## Calculated lattice parameter a, formation energy and band gap of crystals of space group P3

The table below lists the lattice parameter a, formation energy and band gap of 9 crystals of space group P3, all calculated with PBE in Quantum ESPRESSO 7.5. Band gaps calculated with PBE are usually smaller than measured ones.

```
crystal    a (Å)  formation energy (eV/atom)  band gap (eV)
Si3Sn       7.02                        0.10            0.3
Si9SnC2     6.32                        0.12            0.6
Si3C        5.99                        0.17            0.4
LiAgI2O6    5.74                       -0.59            2.1
TiSi3O8     5.27                       -2.84            4.2
Si3SnO8     5.24                       -2.40            3.3
Ta3NbV2N6   5.14                       -1.11            0.0
LiMoP2O8    5.00                       -2.05            0.0
Si3CO8      4.75                       -2.24            5.6
```

The lattice parameter a ranges from 4.75 Å for Si3CO8 up to 7.02 Å for Si3Sn. On the whole, the lattice parameter a rises along with the formation energy: where the formation energy is higher, the lattice parameter a is usually larger too. Not every pair follows the trend. Compare LiMoP2O8 and TiSi3O8: the formation energy is -2.05 eV/atom for LiMoP2O8 and -2.84 eV/atom for TiSi3O8, while the lattice parameter a is 5.00 Å and 5.27 Å, so here the lattice parameter a is smaller for the crystal whose formation energy is higher. A further exception is Si3C. Its formation energy of 0.17 eV/atom is higher than that of Si3Sn, which has 0.10 eV/atom, but its lattice parameter a is smaller, at 5.99 Å compared with 7.02 Å. If we split the table into the 5 crystals that contain oxygen and the remaining ones, the mean lattice parameter a is 5.20 Å for the first group and 6.12 Å for the second.